## Outward shift of the neighbours, density of states near the Fermi level and maximum shift of a host atom for a set of selenium vacancies

This table gives the outward shift of the neighbours, density of states near the Fermi level and maximum shift of a host atom of 10 selenium vacancies. The figures were calculated, using GFN1-xTB within tblite.

| crystal | crystal structure | defect | mean outward shift of neighbours (Å) | DOS within 0.4 eV of the Fermi level (states/eV per atom) | max. shift of a host atom (Å) |
|---|---|---|---|---|---|
| ZrSe3 | P2_1/m | Se vacancy (site 2 of 3), cell of 31 atoms | -1.16 | 0.201 | 1.2 |
| PtSe2 | CdI2 type | Se vacancy, +1.6% biaxial strain in the (0001) plane, cell of 26 atoms | -0.36 | 0.469 | 0.4 |
| NbSe2 | – | Se vacancy, sheet, cell of 35 atoms | 0.41 | 1.035 | 1.4 |
| TaMo3Se8 | – | Se vacancy (site 4 of 4), sheet, cell of 35 atoms | -0.11 | 0.432 | 0.3 |
| TaWMo2Se8 | Pmm2 | Se vacancy (site 1 of 4), cell of 23 atoms | -0.28 | 0.318 | 0.4 |
| TaMo3Se2S6 | Imm2 | Se vacancy, cell of 23 atoms | -0.14 | 0.373 | 0.2 |
| TiWMo2Se8 | P-6m2 | Se vacancy (site 4 of 4), cell of 35 atoms | -0.18 | 0.340 | 0.2 |
| NbWSe2S2 | – | Se vacancy (next to 2 Nb and 1 W), sheet, cell of 35 atoms | -0.10 | 0.513 | 0.3 |
| NbW2Se3S3 | – | Se vacancy (next to 3 W), sheet, cell of 26 atoms | -0.10 | 0.419 | 0.2 |
| NbMo3Se3S5 | P3m1 | Se vacancy (site 1 of 3), cell of 35 atoms | -0.16 | 0.334 | 0.2 |

There is a tendency, rather than a strict rule, for a larger outward shift of the neighbours to accompany a higher density of states near the Fermi level. Compare the Se vacancy in TaMo3Se2S6 with the Se vacancy in PtSe2. The outward shift of the neighbours is -0.14 Å for the Se vacancy in TaMo3Se2S6 and -0.36 Å for the Se vacancy in PtSe2, so the Se vacancy in TaMo3Se2S6 has the larger outward shift of the neighbours, but its density of states near the Fermi level is lower: 0.373 states/eV per atom against 0.469 states/eV per atom.

The highest density of states near the Fermi level in the table belongs to the Se vacancy in NbSe2, at 1.035 states/eV per atom, and the lowest to the Se vacancy in ZrSe3, at 0.201 states/eV per atom. Averaged over the 4 crystals that contain niobium, the density of states near the Fermi level is 0.575 states/eV per atom. For the remaining crystals it is 0.355 states/eV per atom.